In what follows, 13 crystals that contain nitrogen are compared by their volume per atom and basal-plane Drude plasma energy, all calculated with r2SCAN in the unnamed code.

```
crystal            volume per atom (Å³)  basal-plane Drude plasma energy (eV)
Ti2VCN2 (I4mm)                     9.38                                  6.27
VWCN (R3m)                         9.77                                  6.12
Ti3C2N (I4/mmm)                    9.90                                  5.30
TiNb2CN2 (I4/mmm)                 10.63                                  8.82
Nb2WCN2 (P3m1)                    10.75                                  1.84
VWN (R3m)                         11.25                                  3.90
HfTaN2 (P-3m1)                    11.35                                  5.94
ZrNb2CN2 (I4/mmm)                 11.44                                  8.25
Zr2HfN3 (I4/mmm)                  11.91                                  8.13
YHfN2 (R-3m)                      12.88                                  6.20
TaNbN (P4/nmm)                    13.09                                  6.40
Hf2CN (R3m)                       15.16                                  4.15
CsN2 (I4/mmm)                     25.84                                  2.91
```

Across these crystals, the basal-plane Drude plasma energy does not follow the volume per atom in any evident way. The 3 crystals that contain tungsten have a mean basal-plane Drude plasma energy of 3.95 eV, the others one of 6.24 eV. The basal-plane Drude plasma energy ranges from 1.84 eV for Nb2WCN2 to 8.82 eV for TiNb2CN2. Although VWN and ZrNb2CN2 are almost alike in volume per atom, at 11.25 Å³ and 11.44 Å³, their basal-plane Drude plasma energies of 3.90 eV and 8.25 eV are clearly apart.